### Computed work function and density of states near the Fermi level for films with (100) faces

Below are 11 films with (100) faces with their work function and density of states near the Fermi level, each calculated with r2SCAN using the unnamed code. The crystal structures were relaxed beforehand with LDA.

```json
[
  {"crystal": "SrLaCuO4(100)", "crystal structure": "I4mm", "film": "7.6 Å", "work function (eV)": 3.718, "DOS within 0.2 eV of the Fermi level (states/eV per atom)": 0.3},
  {"crystal": "Cu3Pt(100)", "crystal structure": "P2/m", "film": "12.6 Å", "work function (eV)": 4.890, "DOS within 0.2 eV of the Fermi level (states/eV per atom)": 0.4},
  {"crystal": "Ir5Ru(100)", "crystal structure": "C2/m", "film": "4.4 Å", "work function (eV)": 5.399, "DOS within 0.2 eV of the Fermi level (states/eV per atom)": 1.3},
  {"crystal": "CoGe(100)", "crystal structure": "C2/m", "film": "16.9 Å", "work function (eV)": 4.527, "DOS within 0.2 eV of the Fermi level (states/eV per atom)": 0.6},
  {"crystal": "Mn2SeO3(100)", "crystal structure": "–", "film": "9 Å, Se at the surface", "work function (eV)": 5.539, "DOS within 0.2 eV of the Fermi level (states/eV per atom)": 0.3},
  {"crystal": "TiCoNiSi6(100)", "crystal structure": "I4mm", "film": "7.2 Å", "work function (eV)": 4.759, "DOS within 0.2 eV of the Fermi level (states/eV per atom)": 0.3},
  {"crystal": "NiGe(100)", "crystal structure": "Pnma", "film": "10.5 Å", "work function (eV)": 4.737, "DOS within 0.2 eV of the Fermi level (states/eV per atom)": 0.4},
  {"crystal": "HfAl3(100)", "crystal structure": "I4/mmm", "film": "7.9 Å", "work function (eV)": 4.357, "DOS within 0.2 eV of the Fermi level (states/eV per atom)": 0.5},
  {"crystal": "Hf4CN2(100)", "crystal structure": "I4/mmm", "film": "6.7 Å", "work function (eV)": 2.816, "DOS within 0.2 eV of the Fermi level (states/eV per atom)": 0.4},
  {"crystal": "Ti5WC6(100)", "crystal structure": "C2/m", "film": "12.8 Å", "work function (eV)": 3.964, "DOS within 0.2 eV of the Fermi level (states/eV per atom)": 0.2},
  {"crystal": "ZrHfC(100)", "crystal structure": "Pmn2_1", "film": "8.3 Å", "work function (eV)": 3.111, "DOS within 0.2 eV of the Fermi level (states/eV per atom)": 0.6}
]
```

We see no clear trend linking the density of states near the Fermi level to the work function in this set. Taking only the 3 crystals that contain carbon, the mean work function is 3.297 eV. The remaining crystals average 4.741 eV. In this table, Mn2SeO3(100) has the largest work function, at 5.539 eV, and Hf4CN2(100) the smallest, at 2.816 eV.